**Computed work function, density of states near the Fermi level, surface energy and net spin moment per atom for a set of films with (11-20) faces**

We calculated the work function, density of states near the Fermi level, surface energy and net spin moment per atom of 6 films with (11-20) faces with LDA, using Quantum ESPRESSO, and collect the results in the table below.

| crystal | crystal structure | film | work function (eV) | DOS within 0.2 eV of the Fermi level (states/eV per atom) | surface energy (J/m²) | net moment per atom (μB) |
|---|---|---|---|---|---|---|
| CdNiO2(11-20) | P3m1 | 9.8 Å | 4.834 | 0.59 | 0.62 | 0.49 |
| NiPd(11-20) | R-3m | 7.9 Å | 5.100 | 1.70 | 2.32 | 0.53 |
| NiPt(11-20) | R-3m | 5.3 Å | 5.399 | 1.83 | 2.63 | 0.56 |
| CrCuSe2(11-20) | R3m | 5.5 Å | 5.064 | 0.48 | 0.71 | 0.75 |
| MnCdTe2(11-20) | P-3m1 | 6.1 Å | 4.938 | 0.55 | 0.53 | 1.07 |
| Co2Pd(11-20) | CdI2 type | 5.1 Å | 4.857 | 1.03 | 2.46 | 1.30 |

In general, the density of states near the Fermi level increases with the surface energy, so that a higher surface energy mostly goes along with a higher density of states near the Fermi level. For CrCuSe2(11-20) and CdNiO2(11-20) the trend is reversed: CrCuSe2(11-20) has the higher surface energy of the two (0.71 J/m² against 0.62 J/m²), while its density of states near the Fermi level is lower (0.48 states/eV per atom against 0.59 states/eV per atom).